**Calculated band gap and Debye temperature of crystals of space group Cm**

Below are 9 crystals of space group Cm with their band gap and Debye temperature. All values were calculated with PBEsol using the unnamed plane-wave code.

| crystal | band gap (eV) | elastic Debye temperature (K) |
|---|---|---|
| Hg4SeS3 | 0.0 | 157.63 |
| FeCoNi4Pt3 | 0.0 | 392.93 |
| GaIn2AsP2 | 0.4 | 302.69 |
| ZnAlCuSe3 | 0.6 | 286.49 |
| Ga4AsP3 | 1.3 | 403.75 |
| BaSr3CaO5 | 2.5 | 414.27 |
| ScAlO3 | 3.2 | 587.10 |
| NaLi2Sc3N3Cl3 | 3.5 | 469.30 |
| Sc2SiGeO7 | 4.5 | 570.73 |

The tendency is clear but not strict: a larger band gap usually means a higher Debye temperature. Compare ZnAlCuSe3 with FeCoNi4Pt3: band gap 0.6 eV against 0.0 eV, Debye temperature 286.49 K against 392.93 K. The band gap of ZnAlCuSe3 is larger, yet its Debye temperature is lower.